Calculated surface energy and mean nearest-neighbour distance of films with (10-10) faces

For 17 films with (10-10) faces, the table gives the surface energy and mean nearest-neighbour distance. These are calculated values, obtained with PET-OMAD-S+D3(BJ) in UPET.

```json
[
  {"crystal": "GaAlN2(10-10)", "crystal structure": "R-3m", "film": "4.3 Å", "surface energy (J/m²)": 3.52, "mean nearest-neighbour distance (Å)": 1.84},
  {"crystal": "Mg2ZnO3(10-10)", "crystal structure": "P-3m1", "film": "7.8 Å", "surface energy (J/m²)": 3.23, "mean nearest-neighbour distance (Å)": 1.96},
  {"crystal": "AlN(10-10)", "crystal structure": "wurtzite", "film": "8.1 Å", "surface energy (J/m²)": 2.72, "mean nearest-neighbour distance (Å)": 1.82},
  {"crystal": "ScGaN2(10-10)", "crystal structure": "R-3m", "film": "5.4 Å", "surface energy (J/m²)": 2.31, "mean nearest-neighbour distance (Å)": 1.92},
  {"crystal": "AlGa5N6(10-10)", "crystal structure": "P31m", "film": "4.8 Å", "surface energy (J/m²)": 2.31, "mean nearest-neighbour distance (Å)": 1.86},
  {"crystal": "GaN(10-10)", "crystal structure": "wurtzite", "film": "5.5 Å", "surface energy (J/m²)": 2.01, "mean nearest-neighbour distance (Å)": 1.84},
  {"crystal": "InCuO2(10-10)", "crystal structure": "R-3m", "film": "4.8 Å", "surface energy (J/m²)": 1.77, "mean nearest-neighbour distance (Å)": 1.87},
  {"crystal": "AlInO3(10-10)", "crystal structure": "P6_3/mmc", "film": "8.5 Å", "surface energy (J/m²)": 1.44, "mean nearest-neighbour distance (Å)": 1.90},
  {"crystal": "ZnO(10-10)", "crystal structure": "wurtzite", "film": "5.6 Å", "surface energy (J/m²)": 1.24, "mean nearest-neighbour distance (Å)": 1.87},
  {"crystal": "AlP(10-10)", "crystal structure": "wurtzite", "film": "6.6 Å", "surface energy (J/m²)": 1.15, "mean nearest-neighbour distance (Å)": 2.29},
  {"crystal": "Al6SbAs3P2(10-10)", "crystal structure": "P31m", "film": "18.1 Å", "surface energy (J/m²)": 1.08, "mean nearest-neighbour distance (Å)": 2.39},
  {"crystal": "SrNiO3(10-10)", "crystal structure": "P6_3mc", "film": "4.6 Å", "surface energy (J/m²)": 0.98, "mean nearest-neighbour distance (Å)": 1.98},
  {"crystal": "InP(10-10)", "crystal structure": "wurtzite", "film": "10.8 Å", "surface energy (J/m²)": 0.87, "mean nearest-neighbour distance (Å)": 2.49},
  {"crystal": "GaAs(10-10)", "crystal structure": "wurtzite", "film": "3.4 Å", "surface energy (J/m²)": 0.75, "mean nearest-neighbour distance (Å)": 2.40},
  {"crystal": "ZnS(10-10)", "crystal structure": "wurtzite", "film": "6.6 Å", "surface energy (J/m²)": 0.72, "mean nearest-neighbour distance (Å)": 2.23},
  {"crystal": "InAs(10-10)", "crystal structure": "wurtzite", "film": "7.4 Å", "surface energy (J/m²)": 0.70, "mean nearest-neighbour distance (Å)": 2.58},
  {"crystal": "CdS(10-10)", "crystal structure": "wurtzite", "film": "3.6 Å", "surface energy (J/m²)": 0.52, "mean nearest-neighbour distance (Å)": 2.43}
]
```

In this table, InAs(10-10) has the largest mean nearest-neighbour distance, at 2.58 Å, and AlN(10-10) the smallest, at 1.82 Å. As a rule, the mean nearest-neighbour distance is smaller where the surface energy is higher, with some exceptions. The trend does not hold for Mg2ZnO3(10-10) and GaN(10-10). With 3.23 J/m² against 2.01 J/m², Mg2ZnO3(10-10) has the higher surface energy, and still its mean nearest-neighbour distance, at 1.96 Å, is larger than that of GaN(10-10), at 1.84 Å.